Computed values: mean nearest-neighbour distance and work function of films that contain nickel

In this example, the unnamed code and PBEsol were used to calculate the mean nearest-neighbour distance and work function for 15 films that contain nickel, and the results are collected in the table below.

```
crystal          crystal structure                     film  mean nearest-neighbour distance (Å)  work function (eV)
NiPdSi2(010)                Pmn2_1                   10.7 Å                               2.3289               4.788
TiNiSi4(11-20)                R-3m                    7.3 Å                               2.3214               4.592
CoNiSi4(11-20)                   –   9 Å, Co at the surface                               2.2894               5.037
Ni2PtSi3(001)                    –   8 Å, Pt at the surface                               2.2873               4.745
Ni5Pd(100)                       –   8 Å, Ni at the surface                               2.3902               4.660
ZrNi4As2(001)             P4_2/mnm                    9.3 Å                               2.3707               4.567
AlNi(110)                        –  12 Å, Al at the surface                               2.4468               4.848
ZnGa2Ni(10-10)               P-3m1                   16.7 Å                               2.3746               4.229
Fe2Ni3PdB6(010)                  –   9 Å, Pd at the surface                               1.9291               5.222
Ni3Sn(100)                    Pmmn                    6.3 Å                               2.5288               4.860
Fe2CoNiB2(110)                Fmm2                    5.3 Å                               2.0329               4.634
Ni2SiGe(010)                Pmc2_1                    5.6 Å                               2.2578               4.519
NiPdSi4(11-20)                R-3m                    7.9 Å                               2.3578               4.709
NiPt3Si4(010)               P2_1/m                    5.3 Å                               2.3149               4.769
Mg4NiO5(100)                  C2/m                    4.3 Å                               1.9124               4.290
```

Among these crystals, Fe2Ni3PdB6(010) has the largest work function (5.222 eV). The smallest value, 4.229 eV, is found for ZnGa2Ni(10-10). In this set of crystals, the mean nearest-neighbour distance does not tell us much about the work function. The two show no clear connection.